Computed volume per atom and maximum zone-centre phonon frequency without LO shift for a set of crystals of four elements

The table below lists the volume per atom and maximum zone-centre phonon frequency without LO shift of 10 crystals of four elements, calculated with MACE-MPA-0 in MACE 0.3.16. Unlike the other columns, the mean atomic mass is determined by the formula alone and is not a result of the calculations.

```
crystal,structure,mean atomic mass (u),volume per atom (Å³),"max. phonon at Γ, no LO shift (cm⁻¹)"
GaIn2BTe6,P-6m2,108,30.4,376.81
Ba2NbSbO6,Amm2,59,16.0,645.28
Ca2ScNbO6,P4/mmm,31,13.3,800.38
K2ZrRuO6,Fm-3m,37,13.4,774.89
KInSeO,Pmm2,62,26.3,370.26
KHf2FeO6,Amm2,55,14.1,749.79
Cd3Hg3Te5S,Pmmm,134,28.2,149.83
ScGa4BN6,P3m1,35,11.2,973.04
TaBiAs2O10,Pm,50,13.6,822.69
AgSbTeSe,P3m1,109,27.1,139.44
```

Crystals with a higher maximum zone-centre phonon frequency without LO shift tend to have a lower mean atomic mass. One departure from the trend involves GaIn2BTe6 and KInSeO: GaIn2BTe6 has the higher maximum zone-centre phonon frequency without LO shift of the two (376.81 cm⁻¹ versus 370.26 cm⁻¹) but the higher mean atomic mass (108 u versus 62 u). The mean maximum zone-centre phonon frequency without LO shift is 222.03 cm⁻¹ for the 3 crystals that contain tellurium and 733.76 cm⁻¹ for the rest of the set.

Whether each of these crystals can actually be prepared lies outside the scope of such calculations, and several of them are known only as hypothetical structures.